### Results for vanadium-doped crystals that contain oxygen: maximum atomic spin moment, gap between filled and empty levels, change in volume per atom and distance to the site's neighbours

The maximum atomic spin moment, gap between filled and empty levels, change in volume per atom and distance to the site's neighbours of 10 vanadium-doped crystals that contain oxygen were computed in the unnamed code at the PBEsol level and are listed here.

```
crystal    crystal structure                     defect  max. spin moment of an atom (μB)  gap between filled and empty levels (eV)  change in volume (%)  mean distance to neighbours (Å)
CaTiO3                  Pnma  V-doped, cell of 40 atoms                              0.62                                      0.00                 −0.56                           1.9146
SrTiO3                  Amm2  V-doped, cell of 30 atoms                              0.48                                      0.00                 −1.13                           1.9053
Ba2ZrO4               I4/mmm  V-doped, cell of 35 atoms                              0.75                                      0.37                 −2.41                           1.9595
HfO2                P4_2/nmc  V-doped, cell of 48 atoms                              0.78                                      0.13                 −0.01                           1.8301
Ca2SnO4                 Pbam  V-doped, cell of 28 atoms                              0.79                                      0.72                 −2.41                           1.9897
PbTiO3                  P4mm  V-doped, cell of 40 atoms                              0.63                                      0.35                  0.33                           1.8894
GeO2                  P3_121  V-doped, cell of 27 atoms                              0.72                                      0.02                  1.72                           1.7747
MgCdSn2O6                 R3  V-doped, cell of 40 atoms                              0.67                                      0.00                 −1.47                           1.9599
SiO2                  rutile  V-doped, cell of 48 atoms                              0.83                                      0.64                  1.44                           1.8802
AgMo2BiO8                I-4  V-doped, cell of 24 atoms                              0.22                                      0.00                 −2.74                           1.7329
```

The largest maximum atomic spin moment in the table belongs to V-doped SiO2, at 0.83 μB, and the smallest to V-doped AgMo2BiO8, at 0.22 μB. The gap between filled and empty levels and the maximum atomic spin moment mostly rise together across the table. Compare V-doped PbTiO3 with V-doped GeO2: the gap between filled and empty levels is 0.35 eV against 0.02 eV, while the maximum atomic spin moment is 0.63 μB against 0.72 μB, so V-doped PbTiO3 has the smaller maximum atomic spin moment despite the larger gap between filled and empty levels.